**Maximum atomic spin moment and gap between filled and empty levels computed for a set of point defects in crystals that contain indium**

For 12 point defects in crystals that contain indium, the maximum atomic spin moment and gap between filled and empty levels were calculated with PBEsol in CP2K 2026.2 and are given in the table. The crystal structures had been relaxed beforehand with a different method, PBE.

```
crystal	crystal structure	defect	max. spin moment of an atom (μB)	gap between filled and empty levels (eV)
GaInO3	R-3	N-doped, cell of 40 atoms	0.8	0.6
InTlP2S7	C2	25% Ge	0.5	0.4
YAl2InN4	P-42m	Y vacancy, cell of 31 atoms	0.6	0.3
Ga4In2SeS5	–	Cd-doped, sheet, cell of 36 atoms	0.2	0.2
TaInSi2O8	I-4m2	Pb-doped, cell of 48 atoms	0.6	0.1
Zn2InCuSe4	I-42m	Ni-doped, cell of 32 atoms	0.8	0.0
Sc2GaInO6	Cm	F-doped, cell of 30 atoms	0.6	0.0
AlIn3O6	R3	Al vacancy, cell of 39 atoms	0.4	0.0
AlGa2InO6	R3	Cd-doped, cell of 40 atoms	0.1	0.0
GaIn3N4	P-43m	In vacancy, cell of 31 atoms	0.7	0.0
AlGaIn2N4	Pm	N interstitial, cell of 33 atoms	0.5	0.0
Al2GaInO6	R3	Ti-doped, cell of 40 atoms	1.0	0.0
```

Sorting by the maximum atomic spin moment gives no clear order in the gap between filled and empty levels. The values of maximum atomic spin moment span from 1.0 μB for Ti-doped Al2GaInO6 down to 0.1 μB for Cd-doped AlGa2InO6.